### Crystals of space group Pmm2, calculated density and density of states near the Fermi level

Below are the calculated density and density of states near the Fermi level of 13 crystals of space group Pmm2. All values were obtained with RPBE in SIESTA.

| crystal | density (g/cm³) | DOS within 0.2 eV of the Fermi level (states/eV per atom) |
|---|---|---|
| CrMoN2 | 7.80 | 0.685 |
| AlWN2 | 10.00 | 0.241 |
| WMoN2 | 12.21 | 0.548 |
| TiNbCu2 | 7.24 | 0.757 |
| AlInSbN | 5.25 | 0.324 |
| TiCu2W | 10.11 | 0.818 |
| TiTaCu2 | 9.59 | 0.732 |
| NbMoN2 | 8.39 | 0.417 |
| InAlSb2 | 5.89 | 0.426 |
| TiVCu2 | 6.68 | 0.847 |
| TaWMo2P4 | 9.32 | 0.386 |
| Ta2Nb2TeC2S | 9.90 | 0.462 |
| Ba4AlSn3 | 4.69 | 0.471 |

Sorting by the density does not bring the density of states near the Fermi level into any recognizable order. The density of AlWN2 (10.00 g/cm³) is close to that of TiCu2W (10.11 g/cm³), whereas the density of states near the Fermi level differs markedly, at 0.241 states/eV per atom and 0.818 states/eV per atom. At 0.847 states/eV per atom, the density of states near the Fermi level of TiVCu2 is the highest in the set. That of AlWN2, 0.241 states/eV per atom, is the lowest. The mean density of states near the Fermi level is 0.788 states/eV per atom among the 4 crystals that contain titanium and 0.440 states/eV per atom among the others.